Results for crystals of space group Amm2: density, volume per atom and band gap

For this report I calculated the density, volume per atom and band gap of 9 crystals of space group Amm2 with r2SCAN+rVV10, using VASP 6.6.1, and the results are collected in the table.

| crystal | density (g/cm³) | volume per atom (Å³) | band gap (eV) |
|---|---|---|---|
| ScNbF8 | 4.2 | 11.585 | 4.2 |
| AlB2N3 | 2.5 | 9.905 | 3.8 |
| GaB2N3 | 3.7 | 10.093 | 3.8 |
| RbNaTa2O6 | 7.4 | 12.643 | 2.6 |
| GaBAsN | 4.3 | 16.345 | 1.7 |
| AlBAsN | 3.3 | 16.152 | 1.6 |
| InBAsN | 4.6 | 19.369 | 1.2 |
| Al2PN | 2.7 | 15.276 | 0.6 |
| AlBAs2 | 4.3 | 18.239 | 0.0 |

The volume per atom ranges from 9.905 Å³ for AlB2N3 to 19.369 Å³ for InBAsN. There is a rough trend in the table. The crystals with a larger band gap usually have a smaller volume per atom. For GaBAsN and Al2PN, the relation is reversed. The band gap of GaBAsN is larger (1.7 eV against 0.6 eV), but its volume per atom is larger (16.345 Å³ against 15.276 Å³). If I only take the 4 crystals that contain arsenic, the mean volume per atom is 17.526 Å³. The other crystals give a mean of 11.900 Å³.